The minimum direct gaps of crystals that contain sulfur

The following table lists 10 crystals that contain sulfur together with their minimum direct gaps, values that were obtained from G0W0@r2SCAN calculations carried out in VASP. Before these calculations were carried out, the crystal structures had been relaxed with a different method, PBEsol. Unlike the other columns, the mean atomic mass is not calculated but simply follows from the formula of each crystal.

```
crystal,structure,minimum direct gap (eV),mean atomic mass (u)
ZnHgSeS,P3m1,1.168,94.3
Zn3Be2Se4S,I-4m2,3.349,56.2
Ca2Hf2S3O3,Fmm2,3.216,58.1
CdS,wurtzite,2.433,72.2
Zn3SeS2,P6_3mc,3.071,56.5
Mg3Be2Se4S,I-4m2,4.382,43.9
Y2S3,P-3m1,3.357,54.8
AgHS,Pmc2_1,2.455,47.0
MgS,wurtzite,5.495,28.2
Li2In2Te3S,C2,2.639,82.3
```

Within this set, MgS has the largest minimum direct gap, at 5.495 eV, whereas ZnHgSeS has the smallest minimum direct gap, at 1.168 eV. Broadly speaking, the mean atomic mass falls as the minimum direct gap rises in this set, so that crystals with a larger minimum direct gap mostly show a lower mean atomic mass. An exception can be seen in Ca2Hf2S3O3 compared with AgHS, since Ca2Hf2S3O3 has a larger minimum direct gap (3.216 eV as opposed to 2.455 eV) but a higher mean atomic mass (58.1 u as opposed to 47.0 u).